With MACE-MPA-0 in MACE, the Young's modulus, minimum optical phonon frequency and volume per atom were calculated for 8 crystals that contain germanium. The results are listed in the table.

```
crystal,Young's modulus (GPa),min. optical phonon at Γ (cm⁻¹),volume per atom (Å³)
SiGeSn2 (Pmm2),44,52.90,28.02
GeSn3C2 (Imm2),93,79.53,20.02
CeNi4Ge (Cmmm),158,87.17,14.26
Ge4SN4O (Cm),113,89.79,14.82
ZrCoSi2Ge2 (R3m),146,109.72,16.49
Fe2SiGe (Pmn2_1),222,122.16,12.59
SiGeSn2O8 (P2/m),286,125.90,10.67
Ti2MoSi4Ge2 (C222),290,150.83,14.50
```

Of all entries, the volume per atom of SiGeSn2 is largest (28.02 Å³). That of SiGeSn2O8 is smallest (10.67 Å³). The Young's modulus and the volume per atom tend to move in opposite directions. A higher Young's modulus is mostly found with a smaller volume per atom. Against this tendency, the volume per atom of Ti2MoSi4Ge2 (14.50 Å³) is larger than that of Fe2SiGe (12.59 Å³), although Ti2MoSi4Ge2 has a higher Young's modulus (290 GPa against 222 GPa).